## Values of elastic constant C12, lattice parameter a and maximum zone-centre phonon frequency without LO shift in crystals of space group Fm-3m that contain oxygen

For 9 crystals of space group Fm-3m that contain oxygen, the elastic constant C12, lattice parameter a and maximum zone-centre phonon frequency without LO shift given below were calculated with MACE-MPA-0 using MACE 0.3.16.

\begin{tabular}{lrrr}
\hline
crystal & C12 (GPa) & a (Å) & max. phonon at Γ, no LO shift (cm⁻¹) \\
\hline
K2TaVO6 & 86.5 & 7.8843 & 825 \\
PaBa2NdO6 & 64.0 & 9.0365 & 739 \\
TiTaPb2O6 & 115.0 & 8.0952 & 652 \\
Sr2CdOsO6 & 77.0 & 8.3171 & 799 \\
YScAl2O6 & 115.7 & 7.3466 & 881 \\
Ba2ZnSeO6 & 97.2 & 8.1117 & 559 \\
La2TiCuO6 & 164.0 & 7.8872 & 750 \\
NaTiTa2O6 & 93.6 & 7.9738 & 861 \\
Sr2HfPbO6 & 79.7 & 8.4089 & 775 \\
\hline
\end{tabular}

Of all entries, the highest elastic constant C12 belongs to La2TiCuO6 (164.0 GPa) and the lowest elastic constant C12 to PaBa2NdO6 (64.0 GPa). As the elastic constant C12 increases, the lattice parameter a tends to decrease. Take TiTaPb2O6 and K2TaVO6. The elastic constant C12 of TiTaPb2O6 is higher, 115.0 GPa against 86.5 GPa, but its lattice parameter a, 8.0952 Å, is larger than that of K2TaVO6, 7.8843 Å. Calculations of this kind do not establish whether all of these crystals can be synthesized, and some of them exist only as theoretical structures.